Crystals that contain germanium: mean nearest-neighbour distance and Young's modulus

The table below lists mean nearest-neighbour distance and Young's modulus for 14 crystals that contain germanium, calculated with LDA in CP2K 2026.2.

| crystal | structure | mean nearest-neighbour distance (Å) | Young's modulus (GPa) |
|---|---|---|---|
| In2GeTe3S | R3m | 2.7854 | 57 |
| Ge2TeSe | Pm | 2.6571 | 77 |
| GeSn | wurtzite | 2.6014 | 92 |
| CaGe2 | R-3m | 2.6823 | 93 |
| GeSnSe2 | P4/mmm | 2.8606 | 104 |
| GeTe | rock salt | 2.9448 | 114 |
| Ge7Sn | P-43m | 2.4573 | 116 |
| SiGe9 | R3m | 2.4043 | 137 |
| SiGe | R-3m | 2.3497 | 149 |
| Si5Ge2C | P-42m | 2.1178 | 179 |
| Mn3Ge | Cu3Au type | 2.5133 | 208 |
| GeSnO4 | Cmmm | 1.9053 | 291 |
| GeC | rock salt | 2.1442 | 293 |
| Ge5SnC6 | P31m | 1.9636 | 367 |

Of all entries, GeTe shows the largest mean nearest-neighbour distance and GeSnO4 the smallest: 2.9448 Å against 1.9053 Å. Mean nearest-neighbour distance generally runs against Young's modulus: crystals whose Young's modulus is higher mostly have a smaller mean nearest-neighbour distance. GeTe and Ge2TeSe do not fit this pattern. Young's modulus is higher for GeTe (114 GPa against 77 GPa), while its mean nearest-neighbour distance is larger (2.9448 Å against 2.6571 Å).